# Calculated mean nearest-neighbour distance, work function and surface energy of films that contain niobium

The data set covers 12 films that contain niobium. For each of them the table gives the mean nearest-neighbour distance, work function and surface energy, calculated with LDA in the unnamed plane-wave code.

| crystal | crystal structure | film | mean nearest-neighbour distance (Å) | work function (eV) | surface energy (J/m²) |
|---|---|---|---|---|---|
| LiNbO2(11-20) | P6_3/mmc | 4.3 Å | 1.914 | 3.3 | 2.653 |
| Ta2Nb4C3(110) | C2/m | 8.9 Å | 2.107 | 3.9 | 3.393 |
| Nb2MoN3(100) | Cmcm | 13.1 Å | 2.114 | 4.1 | 2.889 |
| TiTaNbC3(11-20) | P3m1 | 7.7 Å | 2.098 | 4.2 | 3.886 |
| NbSiC2(10-10) | P6_3mc | 5.5 Å | 1.871 | 4.2 | 1.887 |
| TaNbC2(11-20) | P-6m2 | 9.0 Å | 2.140 | 4.2 | 2.950 |
| NbN(11-20) | WC type | 10.2 Å | 2.141 | 4.3 | 3.390 |
| NbWCN(010) | Cm | 4.4 Å | 2.053 | 4.4 | 3.784 |
| NbMnGe(10-10) | P-62m | 5.5 Å | 2.484 | 4.4 | 2.865 |
| Nb2CN(10-10) | R-3m | 5.4 Å | 2.012 | 4.5 | 3.152 |
| TaNbN2(100) | Imm2 | 8.7 Å | 2.126 | 4.5 | 3.527 |
| TiNbO4(010) | Cmmm | 13.4 Å | 1.925 | 4.6 | 0.775 |

I find the largest work function for TiNbO4(010) (4.6 eV) and the smallest work function for LiNbO2(11-20) (3.3 eV). In this table I see no clear relation between the mean nearest-neighbour distance and the work function. LiNbO2(11-20) and TiNbO4(010) show how far apart the work function can be at nearly equal mean nearest-neighbour distance: 1.914 Å and 1.925 Å for the mean nearest-neighbour distance, 3.3 eV and 4.6 eV for the work function.